For 6 sheets that contain chlorine I computed band gap, electron affinity and mean nearest-neighbour distance at the PBE+D3(BJ) level in GPAW 26.7.0. The table gives the values.

| crystal | form | band gap (eV) | electron affinity (eV) | mean nearest-neighbour distance (Å) |
|---|---|---|---|---|
| BeCl2 | 2 layers | 5.84 | 1.74 | 2.251 |
| CuTe2Cl | single layer | 0.84 | 4.16 | 2.434 |
| ZnCl2 | 4 layers | 4.32 | 3.47 | 2.465 |
| ZrCl2 | single layer | 0.95 | 3.03 | 2.594 |
| CdCl2 | parallel, Cl over Cl | 3.82 | 4.14 | 2.650 |
| CaCl2 | turned 180°, Cl over Cl | 5.58 | 2.51 | 2.743 |

I find the largest band gap for BeCl2 (5.84 eV) and the smallest for CuTe2Cl (0.84 eV). Sorting by band gap shows a tendency: the crystals with a larger band gap mostly have a smaller electron affinity. An exception is ZnCl2: its band gap (4.32 eV) is larger than that of ZrCl2 (0.95 eV), yet its electron affinity (3.47 eV) is larger than that of ZrCl2 (3.03 eV).